Calculated density of states near the Fermi level and Fermi velocity of crystals of two elements

The entries of the following table give the density of states near the Fermi level and Fermi velocity of 8 crystals of two elements, as computed with rSCAN in Quantum ESPRESSO. The crystal structures were not relaxed with the method used for the properties but, in a preceding step, with PBE. Of the quantities in the table, the mean atomic mass is the one that follows from the formula rather than from a calculation.

| crystal | structure | DOS within 0.2 eV of the Fermi level (states/eV per atom) | mean Fermi velocity (×10⁵ m/s) | mean atomic mass (u) |
|---|---|---|---|---|
| VSi | Cmmm | 0.645 | 4.895 | 40 |
| FeCo | CsCl type | 0.249 | 7.692 | 57 |
| CuO | rock salt | 0.748 | 4.579 | 40 |
| RuMo | CsCl type | 1.066 | 4.929 | 99 |
| Ni2Pt | Immm | 1.258 | 3.019 | 104 |
| TiZn3 | Cu3Au type | 0.770 | 3.726 | 61 |
| CoSi | rock salt | 0.685 | 4.711 | 44 |
| NiPd | CsCl type | 1.098 | 3.757 | 83 |

- At 1.258 states/eV per atom, the density of states near the Fermi level of Ni2Pt is highest among these crystals, and at 0.249 states/eV per atom, that of FeCo is lowest.
- The mean atomic mass and the density of states near the Fermi level broadly rise together. Where the mean atomic mass is higher, the density of states near the Fermi level is usually higher too.
- The trend does not hold for every pair. For FeCo the mean atomic mass is 57 u, higher than the 40 u of CuO, but the density of states near the Fermi level of FeCo is 0.249 states/eV per atom, which is lower than the 0.748 states/eV per atom found for CuO.